Calculated values of the density of states near the Fermi level and surface energy are reported for 12 films with (0001) faces. VASP 6.6.1 was used throughout, with PBEsol as the method.

```
crystal       crystal structure    film  DOS within 0.2 eV of the Fermi level (states/eV per atom)  surface energy (J/m²)
In(0001)               P6_3/mmc  19.0 Å                                                        0.5                   0.42
Zn(0001)                    hcp  12.0 Å                                                        0.2                   0.48
Au(0001)                    hcp  17.0 Å                                                        0.3                   0.96
Nb3Te4(0001)             P6_3/m   9.0 Å                                                        0.9                   1.02
HfSn2(0001)              P6_222   7.6 Å                                                        0.8                   1.38
Cu(0001)                    hcp  12.5 Å                                                        0.3                   1.62
Zr(0001)                    hcp  12.8 Å                                                        1.3                   1.75
Fe3Ge(0001)            P6_3/mmc   8.3 Å                                                        0.8                   1.90
Ni(0001)                    hcp  10.0 Å                                                        2.0                   2.21
Rh(0001)                    hcp  17.5 Å                                                        1.7                   2.40
VSi2(0001)               P6_222  10.6 Å                                                        0.9                   2.42
Ru(0001)                    hcp   4.2 Å                                                        1.3                   2.93
```

The lowest density of states near the Fermi level is obtained for Zn(0001), with 0.2 states/eV per atom, and the highest for Ni(0001), with 2.0 states/eV per atom. In most cases, the density of states near the Fermi level is higher where the surface energy is higher. A deviation is observed for Ru(0001) compared with Ni(0001). Its surface energy is higher (2.93 J/m² against 2.21 J/m²), but its density of states near the Fermi level (1.3 states/eV per atom) is lower than that of Ni(0001) (2.0 states/eV per atom). The surface energy of Rh(0001) and VSi2(0001) is almost the same (2.40 J/m² and 2.42 J/m²), but their density of states near the Fermi level differs clearly (1.7 states/eV per atom and 0.9 states/eV per atom).